Table of volume per atom and elastic constant C12 for crystals of four elements

The table below lists the volume per atom and elastic constant C12 of 17 crystals of four elements, all calculated with PET-OMAD-S in UPET 0.3.1.

```
crystal       structure  volume per atom (Å³)  C12 (GPa)
NaPdPSe4         I4/mcm                  25.7         11
K2NaInF6          Fm-3m                  15.9         19
GaAuSiSe4           I-4                  24.2         23
Mg2BeHg2Te5         R3m                  31.6         30
Mg8TeSe4S3         R-3m                  19.9         36
Mg2Cd4Te3Se3       P3m1                  30.6         36
AlAgHg2Se4        I-42m                  26.3         49
Zn3Be2TeS4          R3m                  18.8         53
Hf2Si2PI           P4mm                  19.6         66
Ga3SbPN            P3m1                  19.4         66
ScNbCS              R3m                  13.9         79
Ba3In2Cl2O5      I4/mmm                  18.6         82
AlGaIn2N4         P-42m                  13.1        129
Hf2TaC2N          P-3m1                  11.5        142
Hf4Mo2CN5         P-3m1                  10.9        176
VWCO               P3m1                  11.4        205
TaRuWMo           F-43m                  15.4        208
```

The volume per atom runs from 10.9 Å³ for Hf4Mo2CN5 up to 31.6 Å³ for Mg2BeHg2Te5. There is a rough inverse trend. A higher elastic constant C12 usually comes with a smaller volume per atom. Compare AlAgHg2Se4 and K2NaInF6: AlAgHg2Se4 has an elastic constant C12 of 49 GPa and K2NaInF6 one of 19 GPa, so AlAgHg2Se4 has the higher elastic constant C12. Its volume per atom is larger, though: 26.3 Å³ for AlAgHg2Se4, 15.9 Å³ for K2NaInF6. The 3 crystals that contain magnesium have a mean volume per atom of 27.4 Å³, the others one of 17.5 Å³.